We calculated the densities of states near the Fermi level of 10 crystals of four elements with WC, using FLEUR, and collected the results in the table below. The structures come from an earlier relaxation with PBEsol. The mean atomic mass comes straight from the formula, not from the calculations.

```
crystal     structure  DOS within 0.2 eV of the Fermi level (states/eV per atom)  mean atomic mass (u)
Sc2V2NiCu      P4/mmm                                                       0.91                    52
CoNiSiGe           Pm                                                       0.37                    55
Ga3InAsN3        P3m1                                                       0.12                    55
ZrMoSi3Ge        Amm2                                                       0.40                    57
TaNbVN3          P3m1                                                       0.60                    61
Al2GaInSe6      P-3m1                                                       0.37                    71
HfNbW2C4         Pmm2                                                       0.62                    86
Cs2HfTiBr6      P-3m1                                                       0.33                    97
PdPtSiSn       Pmc2_1                                                       0.24                   112
Sr2InTlHg4       R-3m                                                       0.48                   162
```

There is no obvious link between the mean atomic mass and the density of states near the Fermi level here. The density of states near the Fermi level is highest for Sc2V2NiCu (0.91 states/eV per atom) and lowest for Ga3InAsN3 (0.12 states/eV per atom).